The densities of states near the Fermi level of crystals of three elements

Calculations with LAK in VASP yield the densities of states near the Fermi level for 11 crystals of three elements. These values make up the table. Before these calculations, the structures were relaxed with r2SCAN. Unlike the other columns, the mean atomic mass requires no calculation beyond the formula.

\begin{tabular}{lrr}
\hline
crystal & DOS within 0.2 eV of the Fermi level (states/eV per atom) & mean atomic mass (u) \\
\hline
CaAuSb (P6\_3mc) & 0.04 & 119.60 \\
Ge2SnPb (Pmn2\_1) & 0.05 & 117.79 \\
Hf2SeS (Imm2) & 0.06 & 117.00 \\
GaIn2Te3 (Immm) & 0.37 & 113.69 \\
TiW3N2 (Imm2) & 0.33 & 104.57 \\
Nb4W2C3 (C2/m) & 0.40 & 86.15 \\
TiBiO3 (cubic perovskite) & 0.51 & 60.97 \\
SiSnP2 (I-42d) & 0.09 & 52.19 \\
Ti2Al5Ru (P4/mmm) & 0.77 & 41.46 \\
ZrNbO4 (P-4m2) & 0.66 & 41.35 \\
Ti2SiC (Pmmn) & 0.33 & 33.96 \\
\hline
\end{tabular}

The density of states near the Fermi level ranges from 0.04 states/eV per atom for CaAuSb to 0.77 states/eV per atom for Ti2Al5Ru. The density of states near the Fermi level mostly falls as the mean atomic mass rises. TiBiO3 and Ti2SiC form an exception. The mean atomic mass of TiBiO3 (60.97 u) is higher than that of Ti2SiC (33.96 u). Even so, the density of states near the Fermi level of TiBiO3 (0.51 states/eV per atom) is higher than that of Ti2SiC (0.33 states/eV per atom). The 4 crystals that contain titanium have a mean density of states near the Fermi level of 0.48 states/eV per atom. The others average 0.24 states/eV per atom.